We calculate the transverse speed of sound and elastic constant C11 of 8 crystals that contain zirconium with PBEsol, using the unnamed plane-wave code, and collect the values in the table below. The calculations do not establish that all of these crystals can be made. Several of them exist only in theory.

```
crystal    structure  transverse speed of sound (km/s)  C11 (GPa)
ZrCoBC        P4/nmm                             4.402      411.3
Li5ZrAs2N     P4/mmm                             3.602      131.8
Zr2VCN2         P3m1                             4.909      469.9
ZrHfAsC       P4/mmm                             3.417      308.0
ZrHfC            R3m                             2.817      295.6
Zr3RuN4       I4/mmm                             3.799      529.5
ZrZnO3           R-3                             2.568      289.4
ZrN        NiAs type                             4.607      505.7
```

The table shows a general tendency for the transverse speed of sound to increase along with the elastic constant C11, although not in every case. An exception is ZrHfC: its elastic constant C11 of 295.6 GPa is higher than that of Li5ZrAs2N (131.8 GPa), while its transverse speed of sound of 2.817 km/s is lower than that of Li5ZrAs2N (3.602 km/s).